Computed change in volume per atom and density of states near the Fermi level for point defects in crystals that contain tungsten

Listed below are the change in volume per atom and density of states near the Fermi level of 8 point defects in crystals that contain tungsten, as calculated in VASP with PBE+D3(BJ).

```
crystal    crystal structure                      defect  change in volume (%)  DOS within 0.4 eV of the Fermi level (states/eV per atom)
NbW3Se4S4               P3m1                     8.33% P                 -0.52                                                       0.22
TiWTe2S2               P-6m2                    12.5% Cl                 -0.35                                                       0.47
TaW3SeS7                P3m1                     4.76% P                 -0.07                                                       0.21
NbWSe4                 P-6m2  Mo-doped, cell of 24 atoms                 -0.05                                                       0.40
TaWSe2S2                P3m1                       25% P                  0.21                                                       0.36
TaWSe4                 P-6m2   I-doped, cell of 24 atoms                  0.23                                                       0.34
VWS4                   P-6m2  Ga-doped, cell of 24 atoms                  2.30                                                       0.37
HfW3S8                 P-6m2  Sb-doped, cell of 36 atoms                  2.94                                                       0.20
```

The change in volume per atom does not appear to follow the density of states near the Fermi level in any consistent way across this set of crystals.